Calculations with AM05 in VASP 6.6.1 gave the densities of states near the Fermi level of 10 crystals of four elements, which are listed here. Prior to these calculations, the structures were relaxed with PBEsol. The mean atomic mass in the table is taken from the chemical formula, not from the calculations.

```
crystal     structure  DOS within 0.2 eV of the Fermi level (states/eV per atom)  mean atomic mass (u)
La2ZrCoO6      P4/mmm                                                       0.18                  52.4
Sr2HfNbO6      P4/mmm                                                       0.23                  54.3
LaAl2PbO6         R32                                                       0.24                  49.6
ZrTiSiGe           Pm                                                       0.28                  60.0
LiMgGa2Ge2       P3m1                                                       0.29                  52.7
CuAgPdSn          R3m                                                       0.33                  99.1
LaFe2PbO6         R32                                                       0.36                  55.4
Mn4TeSeS2       P-6m2                                                       0.82                  61.3
LaZrCoAu         Amm2                                                       0.88                 121.5
MnFePdPt         Cmmm                                                       0.99                 103.1
```

In most cases, a higher density of states near the Fermi level goes with a higher mean atomic mass. LaAl2PbO6 and La2ZrCoO6 run against this tendency: LaAl2PbO6 has the higher density of states near the Fermi level (0.24 states/eV per atom against 0.18 states/eV per atom), yet its mean atomic mass is lower (49.6 u against 52.4 u). At 0.99 states/eV per atom, the density of states near the Fermi level of MnFePdPt is the highest in the set. That of La2ZrCoO6, 0.18 states/eV per atom, is the lowest.